Mean nearest-neighbour distance, density and net spin moment per atom: calculated values for crystals of three elements

For 10 crystals of three elements, the mean nearest-neighbour distance, density and net spin moment per atom were calculated with PBE in VASP. The results are listed in the table below.

<table>
<tr><th>crystal</th><th>mean nearest-neighbour distance (Å)</th><th>density (g/cm³)</th><th>net moment per atom (μB)</th></tr>
<tr><td>CoNi3Pt2 (C2/m)</td><td>2.558</td><td>13.6</td><td>0.755</td></tr>
<tr><td>CoRu2Sn (Heusler)</td><td>2.682</td><td>10.6</td><td>0.751</td></tr>
<tr><td>InFeCo2 (Heusler)</td><td>2.587</td><td>9.0</td><td>1.280</td></tr>
<tr><td>MnAgO2 (P6_3/mmc)</td><td>2.055</td><td>6.4</td><td>0.999</td></tr>
<tr><td>Mn2FeO3 (P2/m)</td><td>2.178</td><td>5.6</td><td>2.205</td></tr>
<tr><td>Ti2CoSi (F-43m)</td><td>2.605</td><td>5.6</td><td>0.750</td></tr>
<tr><td>Mg2Co2N (P4/mmm)</td><td>2.125</td><td>4.6</td><td>0.316</td></tr>
<tr><td>KFeTe2 (C2/c)</td><td>2.809</td><td>4.3</td><td>0.000</td></tr>
<tr><td>MnGeS2 (C2/m)</td><td>2.616</td><td>4.3</td><td>0.000</td></tr>
<tr><td>EuAl9Co2 (P6/mmm)</td><td>2.510</td><td>4.1</td><td>0.582</td></tr>
</table>

The net spin moment per atom hardly differs between CoRu2Sn and Ti2CoSi, 0.751 μB against 0.750 μB, whereas the density differs clearly, 10.6 g/cm³ against 5.6 g/cm³. There is a general tendency for the density to be higher where the net spin moment per atom is larger. The tendency does not hold for Mn2FeO3 and CoRu2Sn. The net spin moment per atom of Mn2FeO3, 2.205 μB, is larger than that of CoRu2Sn, 0.751 μB, but its density, 5.6 g/cm³, is lower than the 10.6 g/cm³ of CoRu2Sn. The mean net spin moment per atom is 1.162 μB for the 3 crystals that contain iron and 0.593 μB for all others.